## Shear modulus and mean nearest-neighbour distance of crystals that contain arsenic

Values for shear modulus and mean nearest-neighbour distance of 10 crystals that contain arsenic come from r2SCAN calculations run in the unnamed code.

```
crystal	structure	shear modulus (GPa)	mean nearest-neighbour distance (Å)
Ga3AsN2	I-4m2	69.75	2.0683
In2BAsP2	Cm	44.70	2.2114
Al6SbAsP4	C222	46.30	2.4142
GaIn2AsP2	Cm	37.94	2.4501
Ga2In5As7	R3m	31.10	2.5601
GaIn6As7	R3	30.81	2.5769
TaAs	rock salt	55.92	2.6194
PtAs	NiAs type	22.87	2.6226
InAs	zinc blende	28.72	2.6454
In2BiAs	P-4m2	20.84	2.7440
```

Crystals with a larger mean nearest-neighbour distance mostly have a lower shear modulus. TaAs and GaIn2AsP2 go against this: TaAs has the larger mean nearest-neighbour distance (2.6194 Å vs 2.4501 Å), yet its shear modulus is higher (55.92 GPa vs 37.94 GPa).

At 69.75 GPa, the shear modulus of Ga3AsN2 is the highest here. The shear modulus of In2BiAs, 20.84 GPa, is the lowest. The 6 crystals that contain indium have a mean shear modulus of 32.35 GPa, the others 48.71 GPa.